Calculated volume per atom and formation energy for crystals that contain copper

For 9 crystals that contain copper, the table reports the volume per atom and formation energy. These are calculated values: the unnamed code was used with r2SCAN throughout. Please keep in mind that the mean atomic mass follows from the formula alone and did not come out of the calculations.

| crystal | structure | volume per atom (Å³) | mean atomic mass (u) | formation energy (eV/atom) |
|---|---|---|---|---|
| RbCuAgBr4 | P4_2/mmc | 35.0 | 82.4 | −0.868 |
| Cs2CuAuO2 | C2/m | 28.2 | 93.1 | −1.004 |
| Cu3Au4PdSn4 | C2/m | 18.3 | 130.0 | −0.125 |
| TmInCu2 | Heusler | 17.7 | 102.7 | −0.231 |
| Cu3As2 | Pn-3m | 17.1 | 68.1 | 0.152 |
| TiCuAgW | P4mm | 15.3 | 100.8 | 0.142 |
| TaCu2W | Heusler | 14.2 | 123.0 | 0.427 |
| Ni5Cu4Pd3Sn4 | Pmmm | 13.9 | 83.9 | −0.129 |
| Cu2Ru | I4/mmm | 12.3 | 76.1 | 0.231 |

In most cases, a crystal whose volume per atom is larger has a formation energy that is lower, although there are exceptions. Compare Cu3As2 with Ni5Cu4Pd3Sn4. Although Cu3As2 has the larger volume per atom (17.1 Å³, against 13.9 Å³ for Ni5Cu4Pd3Sn4), its formation energy of 0.152 eV/atom is higher than the −0.129 eV/atom of Ni5Cu4Pd3Sn4. Of all crystals in the table, RbCuAgBr4 has the largest volume per atom (35.0 Å³) and Cu2Ru the smallest (12.3 Å³).